### Results for crystals that contain silicon: effective electron mass and band gap

For 9 crystals that contain silicon, the effective electron mass and band gap were calculated with WC using PySCF, and the results are gathered in the following table. The geometries were not relaxed anew here, but taken from an earlier relaxation with PBEsol.

| crystal | structure | electron mass (mₑ) | band gap (eV) |
|---|---|---|---|
| SiSn3C4 | P-43m | 1.558 | 1.7 |
| SiO2 | P3_221 | 1.530 | 6.3 |
| Si2GeO6 | C2 | 0.528 | 4.7 |
| Si3SnC4 | P-43m | 0.494 | 1.8 |
| SiC | P6_3mc | 0.486 | 2.0 |
| SiC | P3m1 | 0.443 | 1.8 |
| Si4SnC5 | P3m1 | 0.382 | 0.8 |
| Zn3SiGe2C3S3 | P31m | 0.336 | 1.4 |
| VCoSi | half-Heusler | 0.334 | 0.5 |

Of all the crystals listed, SiSn3C4 shows the largest effective electron mass (1.558 mₑ), while the smallest effective electron mass belongs to VCoSi (0.334 mₑ). In most cases, a crystal whose band gap is larger than that of another also has the larger effective electron mass of the two, though some pairs depart from this pattern. The comparison between SiC (P6_3mc) and SiSn3C4 does not fit this picture. The band gap of SiC (P6_3mc) is 2.0 eV, larger than the 1.7 eV of SiSn3C4, but the effective electron mass of SiC (P6_3mc) is smaller, at 0.486 mₑ compared with 1.558 mₑ.